# Crystals of space group P-4m2 that contain bismuth, lattice parameter a and density

This entry collects lattice parameter a and density of 8 crystals of space group P-4m2 that contain bismuth. We calculated everything with PET-OMat-S, using UPET. For the mean atomic mass, the formula is all we need, so it isn't a result of the calculations.

| crystal | a (Å) | mean atomic mass (u) | density (g/cm³) |
|---|---|---|---|
| Ba3Mg2Bi3 | 4.957 | 136 | 5.64 |
| Ga2BiAs | 4.306 | 106 | 6.15 |
| Li4Ag2BiSb | 4.674 | 72 | 6.20 |
| B2BiAs | 3.650 | 76 | 7.33 |
| Ca2TiMnBi4 | 4.495 | 127 | 7.59 |
| NbBiO4 | 3.636 | 61 | 7.88 |
| BiVO4 | 3.640 | 54 | 7.90 |
| TaBiO4 | 3.613 | 76 | 9.90 |

On the whole, crystals with a larger lattice parameter a have a lower density, though not every pair follows this. Not every pair follows it. For Li4Ag2BiSb the lattice parameter a is 4.674 Å and for Ga2BiAs it is 4.306 Å, but the density of Li4Ag2BiSb (6.20 g/cm³) is higher than that of Ga2BiAs (6.15 g/cm³). Among the crystals, 3 contain oxygen. Their mean lattice parameter a is 3.630 Å, against 4.416 Å for the remaining ones.